For 13 films with (10-11) faces, the mean nearest-neighbour distance and work function given here were computed with PBEsol, using the unnamed code.

\begin{tabular}{lrrrr}
\hline
crystal & crystal structure & film & mean nearest-neighbour distance (Å) & work function (eV) \\
\hline
Mg3Al2B10(10-11) & – & 11 Å, Al at the surface & 1.9360 & 4.43 \\
Hf5V2B14(10-11) & – & 15 Å, V at the surface & 1.9905 & 4.89 \\
Zr2TaB6(10-11) & – & 13 Å, Ta at the surface & 2.0102 & 4.61 \\
Ti9S2O7(10-11) & – & 7 Å, S at the surface & 2.0116 & 4.37 \\
Hf5N4(10-11) & R-3m & 5.5 Å & 2.1035 & 3.96 \\
ZrCo6Si6(10-11) & P6/mmm & 3.7 Å & 2.2813 & 4.95 \\
Ni2Cu3(10-11) & R-3m & 4.3 Å & 2.3711 & 4.85 \\
Ni3Au2(10-11) & R-3m & 9.4 Å & 2.4681 & 5.13 \\
InFe4Sn3(10-11) & – & 8 Å, In at the surface & 2.5423 & 4.28 \\
Ir3W(10-11) & P6\_3/mmc & 12.9 Å & 2.6393 & 5.00 \\
Ti(10-11) & P6/mmm & 15.9 Å & 2.6417 & 4.05 \\
Li2Ag4Pd21(10-11) & – & 11 Å, Li at the surface & 2.6777 & 4.45 \\
GeSb2Te4(10-11) & R-3m & 7.6 Å & 2.8157 & 4.56 \\
\hline
\end{tabular}

No crystal here exceeds Ni3Au2(10-11) in work function, and none falls below Hf5N4(10-11), whose value of 3.96 eV compares with 5.13 eV for Ni3Au2(10-11). The mean nearest-neighbour distance and the work function show no clear relation in this table.